Density, formation energy and volume per atom of crystals that contain carbon

The workflow computed density, formation energy and volume per atom for 10 crystals that contain carbon. It used PBE as the method and SIESTA as the program. The results are collected in the following table. The chemical formula alone gives the mean atomic mass. It is listed for reference, not as a calculated result.

| crystal | density (g/cm³) | formation energy (eV/atom) | mean atomic mass (u) | volume per atom (Å³) |
|---|---|---|---|---|
| Cr8CN3 (C222) | 6.696 | -0.322 | 39.2 | 9.7 |
| Ti5MoC6 (C2/m) | 5.526 | -0.834 | 33.9 | 10.2 |
| Ta3Nb3CN5 (Cm) | 11.507 | -1.199 | 75.3 | 10.9 |
| YNi2B2C (I4/mmm) | 6.076 | -0.555 | 40.0 | 10.9 |
| TaNb2CN2 (P-6m2) | 10.069 | -1.019 | 67.8 | 11.2 |
| ZrNbCN (I4_1md) | 7.357 | -1.224 | 52.5 | 11.9 |
| ZrHf2C3 (P2/m) | 10.487 | -1.005 | 80.7 | 12.8 |
| Ge4SnC3 (P3m1) | 5.576 | 0.721 | 55.7 | 16.6 |
| Si4Ge4SnC3 (Cm) | 4.447 | 0.425 | 46.5 | 17.3 |
| Zr4SiC (Imma) | 5.552 | -0.438 | 67.5 | 20.2 |

The formation energy and the density mostly move in opposite directions. Where the formation energy is higher, the density is usually lower. Cr8CN3 and Ti5MoC6 are an example of an exception. Although the formation energy of Cr8CN3 is higher, at -0.322 eV/atom against -0.834 eV/atom, its density is higher, at 6.696 g/cm³ against 5.526 g/cm³. With PBE, calculated volumes usually come out slightly too large. This makes the densities slightly too low. Calculations of this kind do not establish that a crystal can be made. Some of the crystals here exist only on paper.